**Calculated density, volume per atom and density of states near the Fermi level of crystals that contain chromium**

The values in the table were not taken from experiment but calculated with PBE+D3(BJ) in VASP: they gave the density, volume per atom and density of states near the Fermi level of 8 crystals that contain chromium.

| crystal | structure | density (g/cm³) | volume per atom (Å³) | DOS within 0.2 eV of the Fermi level (states/eV per atom) |
|---|---|---|---|---|
| Cr4Te3Se | P4mm | 6.84 | 20.322 | 0.75 |
| CrWAs2Cl2 | P-6m2 | 7.38 | 17.116 | 0.73 |
| CrN | I4/mmm | 5.90 | 9.285 | 0.62 |
| VCrS4 | P2/m | 3.97 | 16.115 | 0.56 |
| NbCrS4 | Cm | 4.48 | 16.858 | 0.50 |
| CrNiO4 | C2/m | 4.61 | 10.476 | 0.43 |
| VCrS4 | P-6m2 | 4.03 | 15.875 | 0.37 |
| MgCrPCl | R3m | 3.17 | 18.706 | 0.36 |

When the crystals were compared by density of states near the Fermi level and by density, a higher density of states near the Fermi level was mostly matched by a higher density. Comparing VCrS4 (P2/m) with CrNiO4 gave a counterexample. The density of states near the Fermi level of VCrS4 (P2/m), 0.56 states/eV per atom, was higher than that of CrNiO4, 0.43 states/eV per atom, whereas its density, 3.97 g/cm³, was lower than the 4.61 g/cm³ found for CrNiO4.